### Table of mean nearest-neighbour distance and density for crystals of space group I-4m2

The table lists the mean nearest-neighbour distance and density of 11 crystals of space group I-4m2, as calculated with Stillinger-Weber in LAMMPS 22 Jul 2025. The mean atomic mass column follows directly from the formula, not from the calculations.

\begin{tabular}{lrrr}
\hline
crystal & mean nearest-neighbour distance (Å) & density (g/cm³) & mean atomic mass (u) \\
\hline
Zn5TeSe4 & 2.48 & 5.333 & 77.0 \\
Cd3Te2S & 2.68 & 5.625 & 104.1 \\
Zn5Se3S2 & 2.40 & 4.800 & 62.8 \\
ZnCdTeSe & 2.58 & 5.694 & 96.1 \\
Cd5Te3Se2 & 2.71 & 5.838 & 110.3 \\
Cd3Hg2Te5 & 2.80 & 6.749 & 137.6 \\
CdHg2S3 & 2.53 & 6.742 & 101.6 \\
Cd5TeS4 & 2.56 & 5.132 & 81.8 \\
ZnCd2Se3 & 2.55 & 5.625 & 87.9 \\
ZnCd4TeS4 & 2.51 & 5.062 & 77.1 \\
ZnHg6S7 & 2.50 & 7.295 & 106.7 \\
\hline
\end{tabular}

A density of 7.295 g/cm³ is calculated for ZnHg6S7, the highest value in the table. The lowest, 4.800 g/cm³, belongs to Zn5Se3S2. Where the density is higher, the mean atomic mass is usually higher too. An exception is ZnCdTeSe: its density is higher than that of Cd3Te2S (5.694 g/cm³ against 5.625 g/cm³), yet its mean atomic mass is lower (96.1 u against 104.1 u). Averaged over the 3 crystals that contain mercury, the density is 6.929 g/cm³. Over the other crystals it is 5.389 g/cm³.